**Computed volume per atom, density and formation energy of selected crystals of space group P3m1**

The following volume per atom, density and formation energy of 8 crystals of space group P3m1 come from calculations I ran in VASP with LDA. The mean atomic mass column comes from the formula alone, not from the calculations.

```
crystal	volume per atom (Å³)	density (g/cm³)	mean atomic mass (u)	formation energy (eV/atom)
Ga5InBi3As3	27.202	6.69	109.6	-0.04
Fe3CoNiPt	11.250	11.81	80.0	-0.01
HfMoTeS3	19.919	6.92	83.0	-0.98
Al6As5N	20.307	3.75	45.9	-0.45
YScInN3	12.374	6.50	48.5	-1.44
Ga3In2AuSb6	29.705	6.37	113.9	-0.03
TiFe8Mo3	11.390	9.51	65.2	-0.23
ScGe2SbTe5	27.570	6.36	105.6	-0.41
```

On the whole, the density falls as the volume per atom rises, though not for every pair. The tendency does not hold for Ga3In2AuSb6 and Al6As5N. Although Ga3In2AuSb6 has the larger volume per atom, 29.705 Å³ compared with 20.307 Å³, its density of 6.37 g/cm³ is higher than the 3.75 g/cm³ of Al6As5N.

The mean atomic mass of Ga3In2AuSb6 is 113.9 u, compared with 45.9 u for Al6As5N. Since density is mass per volume, this heavier average more than makes up for the larger volume per atom of Ga3In2AuSb6, and Ga3In2AuSb6 ends up the denser of the two. At the top end of density is Fe3CoNiPt with 11.81 g/cm³. At the bottom end is Al6As5N with 3.75 g/cm³.

LDA usually gives volumes slightly smaller than measured, and so densities slightly too high.